Crystals of 5 elements: net spin moments per atom

Calculated values of net spin moments per atom follow for 12 crystals of 5 elements. Method: PBEsol. Program: GPAW. The input structures had already been relaxed using PBE. Mean atomic mass is included for reference. It is derived from the formula alone.

| crystal | structure | net moment per atom (μB) | mean atomic mass (u) |
|---|---|---|---|
| Mn2CoCuGeSn | P-6m2 | 1.06 | 70.6 |
| LiZnAl4Fe2Ni4 | Pm | 0.11 | 43.9 |
| Mn3ZnGa2Co2N2 | Fmmm | 0.45 | 51.6 |
| Na2NiH4Se2O10 | P-1 | 0.11 | 22.5 |
| SrNbCrGeO6 | F-43m | 0.30 | 40.1 |
| YMn6Si3Ge2Sn | P-6m2 | 0.86 | 59.0 |
| Mn6ZnHgCN | P4mm | 1.45 | 62.2 |
| SrCaFePbO6 | F-43m | 0.35 | 48.7 |
| NaLi2CuMoSe4 | P-42m | 0.22 | 56.9 |
| BaSrMgReO6 | F-43m | 0.07 | 53.1 |
| MnCu2SnSe2S2 | P-42_1m | 0.60 | 65.4 |
| YMn6Si2Ge2Sn2 | P6/mmm | 0.89 | 66.0 |

The net spin moment per atom of Mn6ZnHgCN is the largest in the set (1.45 μB). The net spin moment per atom of BaSrMgReO6 is the smallest (0.07 μB). The trend is positive. Crystals whose mean atomic mass is higher usually show a larger net spin moment per atom. Compare BaSrMgReO6 and SrNbCrGeO6. Mean atomic mass: 53.1 u and 40.1 u. Net spin moment per atom: 0.07 μB and 0.30 μB. So BaSrMgReO6 has the higher mean atomic mass but the smaller net spin moment per atom. The 6 crystals that contain manganese have a mean net spin moment per atom of 0.89 μB. The others average 0.19 μB.